Crystals of space group R3m and their band gaps

The band gaps of 10 crystals of space group R3m follow. They were calculated with VASP 6.6.1, using mBJ. Structures: relaxed first with r2SCAN, a separate method. Unlike the other columns, the mean atomic mass follows from the formula.

| crystal | band gap (eV) | mean atomic mass (u) |
|---|---|---|
| ScAlO3 | 5.405 | 23.99 |
| Mg2SeS | 4.184 | 39.91 |
| MgZn2S3 | 3.997 | 41.87 |
| MgZn3SeS3 | 3.617 | 49.45 |
| LuGe3H3O6 | 3.007 | 37.84 |
| InGaZnO4 | 2.911 | 44.85 |
| BaMnO3 | 2.770 | 48.05 |
| ZnCdO2 | 1.684 | 52.45 |
| CsGeI3 | 1.238 | 117.25 |
| CdHgTeSe | 0.290 | 129.89 |

The largest band gap belongs to ScAlO3, at 5.405 eV. The smallest band gap belongs to CdHgTeSe, at 0.290 eV. In most cases a higher mean atomic mass goes with a smaller band gap. This is a tendency, not a law. An exception: MgZn2S3 has a higher mean atomic mass than LuGe3H3O6 (41.87 u against 37.84 u). Its band gap is larger all the same (3.997 eV against 3.007 eV). Of the crystals listed, 3 contain magnesium. Mean band gap: 3.933 eV. Mean for the remainder: 2.472 eV.